### Calculated substitution energy and change in volume per atom of point defects in crystals that contain barium

For 16 point defects in crystals that contain barium, the table gives the substitution energy and change in volume per atom as obtained from PET-MAD-S 1.6 calculations carried out with UPET 0.3.1.

```
crystal      crystal structure                      defect  substitution energy (eV)  change in volume (%)
Ba3Zn2Au2P4              P-3m1  Ga-doped, cell of 44 atoms                     0.343                  0.22
BaHg                 CsCl type  Al-doped, cell of 32 atoms                     0.852                 -0.05
BaPtSi3                   I4mm  Rb-doped, cell of 25 atoms                     2.301                 -0.24
BaZn2As2                I4/mmm  Te-doped, cell of 25 atoms                    -0.017                  2.25
Ba3SrS4                  Pm-3m  Rb-doped, cell of 32 atoms                     2.140                  1.45
BaAl4                   I4/mmm  Si-doped, cell of 25 atoms                    -0.108                 -1.15
BaS2                      C2/c  Te-doped, cell of 24 atoms                     0.793                  2.48
BaSrIn2O5                   Cc   Y-doped, cell of 36 atoms                    -1.087                 -1.79
Ba2Ag2CS                 P-6m2   N-doped, cell of 24 atoms                    -2.712                  1.98
Ba3SnO                   Pm-3m   P-doped, cell of 35 atoms                    -0.185                 -1.41
BaSrBi6                 P4/mmm  Lu-doped, cell of 32 atoms                     1.163                 -0.83
BaYAgTe3                  Cmcm  Cs-doped, cell of 36 atoms                     2.037                  1.26
BaPd2              cubic Laves  Cu-doped, cell of 24 atoms                     0.757                 -0.43
BaBiO3                     R-3  Se-doped, cell of 30 atoms                     1.092                 -1.85
BaSi2                   P4_332  Rb-doped, cell of 24 atoms                     1.363                  0.34
BaGa6Ir                 P4/mmm   K-doped, cell of 32 atoms                     1.771                 -0.35
```

For these crystals, the change in volume per atom and the substitution energy appear to be unrelated. The largest change in volume per atom in the table belongs to Te-doped BaS2 (2.48 %), the smallest to Se-doped BaBiO3 (-1.85 %). If we separate the 3 crystals that contain sulfur from the others, their mean change in volume per atom is 1.97 % against -0.31 %. All defects are taken to be neutral. Their energies are given for atoms exchanged with the pure elements.